**Lithium-doped crystals that contain oxygen and their calculated substitution energy and maximum gap near the Fermi level**

This table holds calculated values of the substitution energy and maximum gap near the Fermi level for 15 lithium-doped crystals that contain oxygen, obtained with r2SCAN in VASP.

| crystal | crystal structure | defect | substitution energy (eV) | max. gap near the Fermi level (eV) |
|---|---|---|---|---|
| PbTiO3 | P4mm | Li-doped, cell of 30 atoms | 8.403 | 1.22 |
| GeO2 | rutile | Li-doped, cell of 24 atoms | 6.130 | 2.31 |
| MgSnO3 | R-3 | Li-doped, cell of 40 atoms | 4.339 | 3.51 |
| MgScGaO4 | R3m | Li-doped, cell of 28 atoms | 4.175 | 3.80 |
| MgO2 | Pa-3 | Li-doped, cell of 48 atoms | 3.632 | 4.43 |
| ZnAlGaO4 | Imma | Li-doped, cell of 28 atoms | 1.395 | 4.22 |
| Mg3Zn2CdO6 | P31m | Li-doped, cell of 36 atoms | 1.107 | 2.19 |
| BiFeO3 | R3c | Li-doped, cell of 40 atoms | 0.973 | 0.71 |
| Mg2Zn3O5 | R3m | Li-doped, cell of 30 atoms | 0.944 | 2.23 |
| Mg2ZnO3 | P2/m | Li-doped, cell of 48 atoms | 0.217 | 3.73 |
| NaMgBO3 | C2/c | Li-doped, cell of 36 atoms | 0.038 | 4.66 |
| Na3BiO4 | P2/c | Li-doped, cell of 32 atoms | −0.242 | 2.60 |
| Na2O | antifluorite | Li-doped, cell of 48 atoms | −0.446 | 2.73 |
| GeNi2O4 | spinel | Li-doped, cell of 28 atoms | −1.115 | 1.47 |
| AlCuO2 | R-3m | Li-doped, cell of 28 atoms | −1.927 | 2.42 |

The maximum gap near the Fermi level ranges from 0.71 eV for Li-doped BiFeO3 to 4.66 eV for Li-doped NaMgBO3. We find no clear connection between the substitution energy and the maximum gap near the Fermi level of these crystals. Splitting the table, we find a mean maximum gap near the Fermi level of 3.51 eV for the 7 crystals that contain magnesium and of 2.21 eV for the rest. The defects are neutral, and their energies refer to atoms exchanged with the pure elements.